Calculated elastic constant C11, lattice parameter a, basal-plane product of resistivity and mean free path and shear modulus for crystals of space group I-4m2

Below you'll find 6 crystals of space group I-4m2 with their elastic constant C11, lattice parameter a, basal-plane product of resistivity and mean free path and shear modulus. These are calculated values. The method was PBEsol, run in VASP.

```
crystal    C11 (GPa)   a (Å)  basal-plane product of resistivity and mean free path (×10⁻¹⁶ Ω m²)  shear modulus (GPa)
SrCuPdGe2     149.89  4.3120                                                                12.50                 36.1
AlCuAu2       184.51  3.8012                                                                10.68                 31.4
TiAl2Ir       240.74  3.8862                                                                25.07                 71.4
InNiAu2       174.10  4.0034                                                                10.55                 27.8
AlCuPt2       248.84  3.7434                                                                15.07                 45.3
InAu2Pd       176.75  4.1066                                                                 9.74                 27.5
```

The order by basal-plane product of resistivity and mean free path and the order by shear modulus are identical, without exception.